Crystals of three elements: minimum direct gap and effective electron mass

Below you'll find minimum direct gap and effective electron mass for 12 crystals of three elements. These are calculated values (PBE+U, run in SIESTA). The atomic positions and cells were relaxed with PBEsol first, and the calculations here were run on those structures.

```
crystal,minimum direct gap (eV),electron mass (mₑ)
HfTi3S8 (Cm),0.85,0.936
HfGeO4 (Cmmm),1.54,0.339
Ta3SbO10 (Pmm2),1.70,0.628
MgMn2O4 (Fddd),1.78,0.974
ZrGeO4 (P-42_1m),2.44,0.759
ZrGeO4 (P2_1/c),2.47,0.519
Ta3NbO10 (Pm),2.65,0.577
Ge2N2O (Imm2),3.26,0.412
ZrGeO4 (Pc),3.52,0.943
Ti2GeO6 (C222),4.11,1.394
GeC2O6 (C222),4.23,0.885
Si2N2O (Imm2),4.67,0.554
```

There's no clear trend linking the effective electron mass to the minimum direct gap among these crystals. Of all the crystals listed, Si2N2O has the largest minimum direct gap and HfTi3S8 the smallest minimum direct gap: 4.67 eV and 0.85 eV, respectively.